Lithium-doped crystals that contain oxygen compared by substitution energy, distance to the site's neighbours and change in volume per atom

Below are the substitution energy, distance to the site's neighbours and change in volume per atom of 8 lithium-doped crystals that contain oxygen. They come from PBE calculations in Quantum ESPRESSO 7.5.

```
crystal     crystal structure                      defect  substitution energy (eV)  mean distance to neighbours (Å)  change in volume (%)
CdSiO3                    R32  Li-doped, cell of 40 atoms                      -1.6                            1.900                -1.888
MgCdC2O6                  R-3  Li-doped, cell of 40 atoms                       3.3                            2.181                 0.502
NaBiO3                    R-3  Li-doped, cell of 30 atoms                       0.0                            2.416                -2.029
Zn3CdO4                  P3m1  Li-doped, cell of 32 atoms                       0.3                            2.026                -1.300
Cu3AgO2                  R-3m  Li-doped, cell of 24 atoms                      -2.4                            1.825                -2.865
ZrTi2Pb3O9               P4mm  Li-doped, cell of 30 atoms                       0.1                            2.049                -1.089
NaV2O4                   P2/m  Li-doped, cell of 28 atoms                      -0.5                            2.389                -1.428
Na2CaOF2               P4/mmm  Li-doped, cell of 24 atoms                      -0.4                            2.163                -2.063
```

The change in volume per atom largely follows the substitution energy. Crystals with a higher substitution energy mostly show a larger change in volume per atom. An exception is Li-doped NaBiO3. Its substitution energy of 0.0 eV is higher than the -0.5 eV of Li-doped NaV2O4. Its change in volume per atom of -2.029 % is smaller than the -1.428 % of Li-doped NaV2O4.

For change in volume per atom, Li-doped MgCdC2O6 stands at the top with 0.502 %. Li-doped Cu3AgO2 stands at the bottom with -2.865 %. The mean change in volume per atom is -0.895 % among the 3 crystals that contain cadmium and -1.895 % among the remaining ones. All defects are neutral. Their energies refer to atoms exchanged with the pure elements.